**Properties of films with (101) faces: mean nearest-neighbour distance and work function**

This table contains mean nearest-neighbour distance and work function of 10 films with (101) faces, computed at the PBEsol level with the unnamed plane-wave code.

| crystal | crystal structure | film | mean nearest-neighbour distance (Å) | work function (eV) |
|---|---|---|---|---|
| VO2(101) | P4_2/mnm | 4.8 Å | 1.7679 | 5.073 |
| NiRuSi4(101) | – | 13 Å, Si at the surface | 2.3062 | 5.043 |
| InBi(101) | P4/nmm | 13.8 Å | 3.0865 | 4.042 |
| ThBiSe(101) | P4/nmm | 11.6 Å | 3.0099 | 3.988 |
| V8Au(101) | I4/mmm | 5.8 Å | 2.4139 | 3.956 |
| Mg2Pt(101) | I4/mcm | 14.7 Å | 2.6567 | 3.873 |
| V8Pt(101) | I4/mmm | 11.4 Å | 2.4601 | 3.830 |
| Th2Ag(101) | I4/mcm | 6.8 Å | 3.0466 | 3.388 |
| Th2Cu(101) | I4/mcm | 4.4 Å | 2.7827 | 3.264 |
| Ti2N(101) | rutile | 5.1 Å | 2.0003 | 3.049 |

Across the table, the work function shows no clear dependence on the mean nearest-neighbour distance.